## Sheets that contain zirconium: electron affinity and band gap

Listed here are 16 sheets that contain zirconium together with their electron affinity and band gap, each obtained from a PBE+D3(BJ) calculation in VASP.

| crystal | form | electron affinity (eV) | band gap (eV) |
|---|---|---|---|
| ZrSn3Se8 | single layer | 5.702 | 0.2 |
| ZrSnN2Cl2 | single layer | 5.664 | 1.4 |
| ZrSn2S6 | single layer | 5.619 | 1.0 |
| ZrHf2Ti2S10 | 2 layers | 5.580 | 0.5 |
| ZrHfSnSe6 | 2 layers | 5.393 | 0.3 |
| Zr2PtSnS8 | single layer | 5.363 | 1.0 |
| ZrSe2 | 4 layers | 5.284 | 0.2 |
| Zr2HfS6 | single layer | 5.255 | 1.1 |
| ZrHfSn2S8 | single layer | 5.249 | 1.3 |
| Zr2Hf2Se3S5 | single layer | 5.236 | 0.6 |
| ZrHfSe2S2 | 3 layers | 5.223 | 0.5 |
| ZrHf2Se6 | 4 layers | 5.164 | 0.3 |
| ZrHfSe3S | single layer | 5.114 | 0.5 |
| Zr2HfSe6 | single layer | 5.090 | 0.4 |
| ZrNCl | 2 layers | 4.752 | 1.8 |
| ZrCl2 | 2 layers | 3.076 | 0.9 |

Among these crystals, ZrSn3Se8 has the largest electron affinity, at 5.702 eV, and ZrCl2 the smallest, at 3.076 eV. In this table, the electron affinity and the band gap show no clear relation to each other. Zr2HfS6 and ZrHf2Se6 differ little in electron affinity (5.255 eV and 5.164 eV) but clearly in band gap (1.1 eV and 0.3 eV).